For 16 crystals of space group P-4m2, the table reports the Poisson's ratio, basal-plane lattice thermal conductivity at 300 K and longitudinal speed of sound as calculated with PBEsol in VASP.

| crystal | Poisson's ratio | basal-plane lattice thermal conductivity at 300 K (W/(m K)) | longitudinal speed of sound (km/s) |
|---|---|---|---|
| MgHgSe2 | 0.37 | 2 | 3.437 |
| HgCdTe2 | 0.35 | 2 | 2.949 |
| CdHgS2 | 0.38 | 2 | 3.652 |
| Mg3HgS4 | 0.37 | 5 | 4.770 |
| ZnCdTe2 | 0.33 | 7 | 3.467 |
| In2SbP | 0.30 | 12 | 3.980 |
| MgZnS2 | 0.34 | 18 | 5.708 |
| AlInAs2 | 0.28 | 22 | 4.725 |
| In3AsP2 | 0.29 | 30 | 4.524 |
| InBN2 | 0.28 | 42 | 7.590 |
| Al2AsP | 0.27 | 54 | 6.664 |
| Be2TeS | 0.22 | 57 | 5.862 |
| ScAlGa2N4 | 0.32 | 75 | 7.601 |
| GePbC2 | 0.22 | 99 | 5.508 |
| B2SbP | 0.17 | 212 | 7.494 |
| SiC3 | 0.15 | 231 | 13.835 |

Averaged over the 4 crystals that contain mercury, the basal-plane lattice thermal conductivity at 300 K is 3 W/(m K). The remaining crystals average 72 W/(m K). The table shows a tendency for the Poisson's ratio to be lower when the basal-plane lattice thermal conductivity at 300 K is higher. ScAlGa2N4 runs against this trend. Its basal-plane lattice thermal conductivity at 300 K is higher than that of AlInAs2 (75 W/(m K) against 22 W/(m K)), yet its Poisson's ratio is higher (0.32 against 0.28).